The table gives lattice parameter a and shear modulus for 15 crystals of the Cu3Au type, calculated with PET-OMat-S in UPET.

| crystal | a (Å) | shear modulus (GPa) |
|---|---|---|
| PdRh3 | 3.8562 | 104 |
| GdTl3 | 4.8160 | 22 |
| NiRu3 | 3.7446 | 142 |
| Ni3Cu | 3.5267 | 79 |
| La3In | 5.0735 | 16 |
| NbIr3 | 3.9290 | 191 |
| NbZn3 | 3.9421 | 70 |
| Pt3Ru | 3.9287 | 79 |
| Li3Sc | 4.3983 | 7 |
| Al3Co | 3.7874 | 62 |
| LaBi3 | 5.0214 | 22 |
| VRu3 | 3.8000 | 121 |
| Ac3La | 5.5593 | 8 |
| LiAl3 | 4.0210 | 31 |
| TiAl3 | 3.9791 | 64 |

The lowest shear modulus is that of Li3Sc, 7 GPa. The highest is that of NbIr3, 191 GPa. On the whole, the lattice parameter a is smaller where the shear modulus is higher.

NbIr3 and Ni3Cu are an exception. The shear modulus of NbIr3, 191 GPa, exceeds that of Ni3Cu, 79 GPa, yet the lattice parameter a of NbIr3 is larger: 3.9290 Å against 3.5267 Å. The same holds for Pt3Ru compared with Al3Co. The shear modulus of Pt3Ru, 79 GPa, is higher than the 62 GPa of Al3Co, yet its lattice parameter a, 3.9287 Å, is larger than 3.7874 Å. Taking the 3 crystals that contain lanthanum, the shear modulus averages 15 GPa, against 81 GPa for the remainder.